Distance to the site's neighbours, substitution energy and change in volume per atom for a set of phosphorus-doped crystals

The table lists distance to the site's neighbours, substitution energy and change in volume per atom for 15 phosphorus-doped crystals. All values were calculated with SevenNet-l3i5 in SevenNet.

| crystal | crystal structure | defect | mean distance to neighbours (Å) | substitution energy (eV) | change in volume (%) |
|---|---|---|---|---|---|
| Cd2SeS | P3m1 | P-doped, cell of 36 atoms | 2.557 | 1.58 | 0.422 |
| Si7Ge5 | P3m1 | P-doped, cell of 36 atoms | 2.447 | 0.31 | 0.103 |
| Mg2ZnCdO4 | P3m1 | P-doped, cell of 32 atoms | 2.325 | 3.43 | 2.924 |
| MgO | R-3m | P-doped, −2.4% biaxial strain in the (111) plane, cell of 32 atoms | 2.262 | 8.28 | 2.800 |
| LaS2 | P2_1/c | P-doped, cell of 24 atoms | 2.971 | 2.26 | 0.840 |
| Zn4TeSe3 | P-43m | P-doped, cell of 32 atoms | 2.328 | 0.68 | −1.938 |
| GeSnO4 | Cmmm | P-doped, cell of 24 atoms | 2.292 | 5.12 | 6.495 |
| SiC | zinc blende | P-doped, cell of 54 atoms | 1.845 | 0.68 | −0.321 |
| SiGe | P3m1 | P-doped, cell of 24 atoms | 2.375 | 0.08 | −0.655 |
| SrCaO2 | R-3m | P-doped, cell of 28 atoms | 2.755 | 5.75 | 4.939 |
| KLuS2 | C2/m | P-doped, −1.5% biaxial strain in the (10-10) plane, cell of 36 atoms | 2.686 | 2.71 | 0.322 |
| ZrTa6C7 | R-3m | P-doped, cell of 42 atoms | 2.478 | 0.51 | 1.886 |
| CuPb2TeO6 | I4/m | P-doped, cell of 50 atoms | 2.388 | 2.69 | 4.056 |
| PtS | P4_2/mmc | P-doped, −1% biaxial strain in the (001) plane, cell of 32 atoms | 2.286 | −0.01 | 0.229 |
| Si | diamond | P-doped, cell of 32 atoms | 2.408 | 0.30 | −0.038 |

The highest substitution energy is found for P-doped MgO (8.28 eV), the lowest for P-doped PtS (−0.01 eV). A tendency is seen: as the change in volume per atom rises, the substitution energy mostly rises with it. Compare P-doped PtS (change in volume per atom 0.229 %, substitution energy −0.01 eV) with P-doped Zn4TeSe3 (change in volume per atom −1.938 %, substitution energy 0.68 eV). P-doped PtS has the larger change in volume per atom, yet the lower substitution energy. The mean substitution energy is 5.05 eV for the 5 crystals that contain oxygen and 0.91 eV for all others.